**Calculated effective electron mass and longitudinal speed of sound of crystals of space group C2/m**

Calculations with PBEsol in the unnamed plane-wave code gave the effective electron mass and longitudinal speed of sound shown here. The set covers 17 crystals of space group C2/m.

| crystal | electron mass (mₑ) | longitudinal speed of sound (km/s) |
|---|---|---|
| Na2Ag7P3 | 0.210 | 3.0 |
| BaW2S6 | 0.522 | 3.7 |
| NaBiO3 | 0.373 | 3.8 |
| Y2Si2Se7 | 0.295 | 3.8 |
| Na7Ag2P3 | 0.286 | 3.9 |
| BaSrCd4P4 | 0.093 | 4.4 |
| SrCaCd4P4 | 0.098 | 4.6 |
| MgSb2O6 | 0.279 | 5.5 |
| Y2InCu3O6 | 0.758 | 5.6 |
| ThZr2O6 | 1.494 | 5.8 |
| Sc2Sn2O7 | 0.473 | 6.1 |
| YIn4N5 | 0.094 | 6.2 |
| ScInN2 | 0.442 | 7.3 |
| Y3Sc2GaN6 | 0.248 | 7.6 |
| Al2Ga2GeO8 | 0.320 | 7.7 |
| Mg2SiGeO6 | 0.350 | 8.2 |
| Si3GeO8 | 0.442 | 10.5 |

The longitudinal speed of sound spans from 3.0 km/s for Na2Ag7P3 to 10.5 km/s for Si3GeO8. Sorting by effective electron mass does not sort the longitudinal speed of sound in any clear way.